The table lists mean nearest-neighbour distance, electron affinity and surface energy for 15 films that contain zinc. All values were calculated with PBEsol in Quantum ESPRESSO.

```json
[
  {"crystal": "ZnCdHgTe3(100)", "crystal structure": "Imm2", "film": "4.5 Å", "mean nearest-neighbour distance (Å)": 2.6647, "electron affinity (eV)": 3.6, "surface energy (J/m²)": 0.2},
  {"crystal": "ZnCd2Te3(110)", "crystal structure": "Cmc2_1", "film": "8.8 Å", "mean nearest-neighbour distance (Å)": 2.6567, "electron affinity (eV)": 3.7, "surface energy (J/m²)": 0.2},
  {"crystal": "ZnCdTe2(11-20)", "crystal structure": "P3m1", "film": "8.8 Å", "mean nearest-neighbour distance (Å)": 2.6427, "electron affinity (eV)": 3.6, "surface energy (J/m²)": 0.2},
  {"crystal": "ZnHgSe2(11-20)", "crystal structure": "P3m1", "film": "4.1 Å", "mean nearest-neighbour distance (Å)": 2.4184, "electron affinity (eV)": 3.8, "surface energy (J/m²)": 0.2},
  {"crystal": "ZnPbS2(11-20)", "crystal structure": "R3m", "film": "7.8 Å", "mean nearest-neighbour distance (Å)": 2.3868, "electron affinity (eV)": 3.5, "surface energy (J/m²)": 0.3},
  {"crystal": "Zn3Cd2SeS4(11-20)", "crystal structure": "R3m", "film": "5.9 Å", "mean nearest-neighbour distance (Å)": 2.3450, "electron affinity (eV)": 3.9, "surface energy (J/m²)": 0.5},
  {"crystal": "Zn3CdHgS5(11-20)", "crystal structure": "R3m", "film": "5.9 Å", "mean nearest-neighbour distance (Å)": 2.3117, "electron affinity (eV)": 4.1, "surface energy (J/m²)": 0.4},
  {"crystal": "Zn3SeS2(010)", "crystal structure": "Imm2", "film": "11.6 Å", "mean nearest-neighbour distance (Å)": 2.3018, "electron affinity (eV)": 3.8, "surface energy (J/m²)": 0.5},
  {"crystal": "Zn3Hg2SeS4(11-20)", "crystal structure": "R3m", "film": "4.0 Å", "mean nearest-neighbour distance (Å)": 2.2964, "electron affinity (eV)": 3.8, "surface energy (J/m²)": 0.3},
  {"crystal": "ZnO(001)", "crystal structure": "rock salt", "film": "14.9 Å", "mean nearest-neighbour distance (Å)": 2.1256, "electron affinity (eV)": 4.4, "surface energy (J/m²)": 0.8},
  {"crystal": "CaZnF4(010)", "crystal structure": "Cmmm", "film": "14.1 Å", "mean nearest-neighbour distance (Å)": 2.0657, "electron affinity (eV)": 3.5, "surface energy (J/m²)": 0.5},
  {"crystal": "Sr2ZnWO6(010)", "crystal structure": "P2_1/c", "film": "8.4 Å", "mean nearest-neighbour distance (Å)": 1.9754, "electron affinity (eV)": 3.5, "surface energy (J/m²)": 1.1},
  {"crystal": "ZnCdO2(11-20)", "crystal structure": "P3m1", "film": "5.1 Å", "mean nearest-neighbour distance (Å)": 1.9552, "electron affinity (eV)": 4.7, "surface energy (J/m²)": 0.8},
  {"crystal": "ZnGaTlO4(11-20)", "crystal structure": "R3m", "film": "5.1 Å", "mean nearest-neighbour distance (Å)": 1.9437, "electron affinity (eV)": 5.2, "surface energy (J/m²)": 0.9},
  {"crystal": "ZnCoSO(11-20)", "crystal structure": "P3m1", "film": "3.4 Å", "mean nearest-neighbour distance (Å)": 1.9382, "electron affinity (eV)": 4.9, "surface energy (J/m²)": 0.3}
]
```

- As a tendency, a larger mean nearest-neighbour distance goes with a lower surface energy.
- One exception involves ZnO(001) and ZnCoSO(11-20). Of the two, ZnO(001) has the larger mean nearest-neighbour distance, 2.1256 Å to 1.9382 Å. Its surface energy, at 0.8 J/m², is higher than the 0.3 J/m² of ZnCoSO(11-20).
- A further exception is Zn3Cd2SeS4(11-20) compared with Zn3Hg2SeS4(11-20). The mean nearest-neighbour distance of Zn3Cd2SeS4(11-20) is larger: 2.3450 Å versus 2.2964 Å. Its surface energy is still higher: 0.5 J/m² versus 0.3 J/m².
- The mean nearest-neighbour distance ranges from 1.9382 Å for ZnCoSO(11-20) to 2.6647 Å for ZnCdHgTe3(100).